Crystals of three elements: calculated densities of states near the Fermi level

Calculated values of the densities of states near the Fermi level are reported for 10 crystals of three elements. GPAW was used throughout, with r2SCAN as the method. The mean atomic mass is included for reference and is derived from the chemical formula rather than from the calculations.

| crystal | structure | DOS within 0.2 eV of the Fermi level (states/eV per atom) | mean atomic mass (u) |
|---|---|---|---|
| In2Ag2Au | Aea2 | 0.361 | 128.5 |
| InAuO | Cmme | 0.068 | 109.3 |
| TiWGe | P-62m | 0.763 | 101.4 |
| Sr2AlPd2 | Fdd2 | 0.514 | 83.0 |
| TaCo6Mo | P-6m2 | 0.900 | 78.8 |
| GeSn4C3 | Amm2 | 0.066 | 72.9 |
| BaMgSi | P4/nmm | 0.095 | 63.2 |
| TiAl4W | Amm2 | 0.570 | 56.6 |
| SrLi2Ga | R-3m | 0.510 | 42.8 |
| CaAl2C2 | P2/m | 0.255 | 23.6 |

When the mean atomic mass is compared with the density of states near the Fermi level, no clear pattern emerges. Among the crystals considered, TaCo6Mo has the highest density of states near the Fermi level, at 0.900 states/eV per atom, while the lowest density of states near the Fermi level, 0.066 states/eV per atom, is obtained for GeSn4C3.